For 14 crystals that contain oxygen, the density, volume per atom and formation energy given below were computed with SevenNet at the SevenNet-l3i5+D3(BJ) level. The mean atomic mass requires no calculation and is obtained from the chemical formula.

```
crystal,structure,density (g/cm³),mean atomic mass (u),volume per atom (Å³),formation energy (eV/atom)
ZrTiGe2O8,P-42m,5.5,34,10.434,-2.277
ZrHfO4,P-4m2,8.2,56,11.268,-3.475
TaRhO4,I4_1md,8.4,58,11.421,-1.936
MgZnO2,P3m1,4.2,30,12.025,-2.081
MgHf2CdO6,R3,8.0,59,12.294,-2.915
LaLuNb2O8,I-4,6.7,52,13.017,-3.128
Ca2SiCO6,R32,2.7,22,13.125,-2.540
SiO2,P6_422,2.4,20,13.847,-2.808
Sr3TaIn3Si2O14,P321,5.3,46,14.622,-2.593
ScBiO3,R3m,6.8,60,14.704,-2.354
BiOF,Pbcm,9.1,81,14.888,-1.926
SiGeO4,P1,2.9,27,15.470,-2.206
BiSbBr2O2,Imma,7.1,87,20.384,-1.280
BaCaSO,R3m,4.3,56,21.899,-2.414
```

With some exceptions, the crystals with a higher density also show a higher mean atomic mass. This tendency is not without exceptions. Although ZrHfO4 has the higher density (8.2 g/cm³ against 6.8 g/cm³ for ScBiO3), its mean atomic mass of 56 u is lower than that of ScBiO3, 60 u. That ScBiO3 is less dense than ZrHfO4 while having heavier atoms is explained entirely by its larger volume per atom, which is 14.704 Å³ for ScBiO3 and 11.268 Å³ for ZrHfO4. Likewise, TaRhO4 does not follow the trend when compared with BiSbBr2O2: its density is higher (8.4 g/cm³ against 7.1 g/cm³), whereas its mean atomic mass, at 58 u, is lower than the 87 u of BiSbBr2O2. Density depends on both mean atomic mass and volume per atom. In the case of BiSbBr2O2 and TaRhO4, the heavier atoms of BiSbBr2O2 are more than offset by its volume per atom of 20.384 Å³, compared with 11.421 Å³ for TaRhO4, so that BiSbBr2O2 is the less dense of the two. The highest density in the table, 9.1 g/cm³, belongs to BiOF, and the lowest, 2.4 g/cm³, to SiO2. For the 4 entries that contain silicon, the mean density amounts to 3.3 g/cm³, as against 6.8 g/cm³ for the rest.